**Computed formation energy, density and volume per atom of crystals of space group Amm2 that contain iridium**

We calculate the formation energy, density and volume per atom of 9 crystals of space group Amm2 that contain iridium with PBEsol in VASP and collect the values in the table below. The mean atomic mass is not a result of the calculations but follows from the formula.

| crystal | formation energy (eV/atom) | density (g/cm³) | mean atomic mass (u) | volume per atom (Å³) |
|---|---|---|---|---|
| CoIr3Ru2 | 0.01 | 17.5 | 139.62 | 13.269 |
| Ni2Ir4Ge3 | -0.12 | 15.1 | 122.68 | 13.457 |
| Ga12Co3Ir | -0.32 | 8.0 | 75.36 | 15.686 |
| TiCo4Ir2W | -0.34 | 14.4 | 106.48 | 12.269 |
| Ga12CoIr3 | -0.34 | 9.1 | 92.02 | 16.780 |
| PdPt3Ir2Si3 | -0.52 | 15.1 | 128.93 | 14.177 |
| NiPtIr2Si4 | -0.62 | 11.9 | 93.82 | 13.137 |
| TiNbAl3IrRu4 | -0.69 | 9.7 | 81.82 | 13.964 |
| IrMoO5 | -1.37 | 6.8 | 52.60 | 12.930 |

The volume per atom peaks at 16.780 Å³ for Ga12CoIr3 and bottoms out at 12.269 Å³ for TiCo4Ir2W. The formation energy and the volume per atom show no clear relation in this table.